Logged here are 7 crystals of space group C2/m that contain selenium with their maximum zone-centre phonon frequency without LO shift and lattice parameter b, computed at the rVV10 level using the unnamed plane-wave code.

| crystal | max. phonon at Γ, no LO shift (cm⁻¹) | b (Å) |
|---|---|---|
| HfTeSe | 192.7 | 3.908 |
| Al2Se5 | 425.8 | 3.847 |
| GeSnBi4Se8 | 169.0 | 4.218 |
| PtSnSe2S2 | 297.0 | 3.751 |
| GaSe | 288.2 | 3.856 |
| Nb2PdSe2S4 | 357.1 | 3.338 |
| As2Se3 | 227.3 | 3.842 |

- On the whole, crystals with a higher maximum zone-centre phonon frequency without LO shift have a smaller lattice parameter b. The tendency is not without exceptions.
- Compare Al2Se5 and PtSnSe2S2. Although Al2Se5 has the higher maximum zone-centre phonon frequency without LO shift (425.8 cm⁻¹, with 297.0 cm⁻¹ for PtSnSe2S2), its lattice parameter b is larger, at 3.847 Å against 3.751 Å.
- Of the crystals listed, Al2Se5 has the highest maximum zone-centre phonon frequency without LO shift, at 425.8 cm⁻¹, whilst GeSnBi4Se8 has the lowest, at 169.0 cm⁻¹.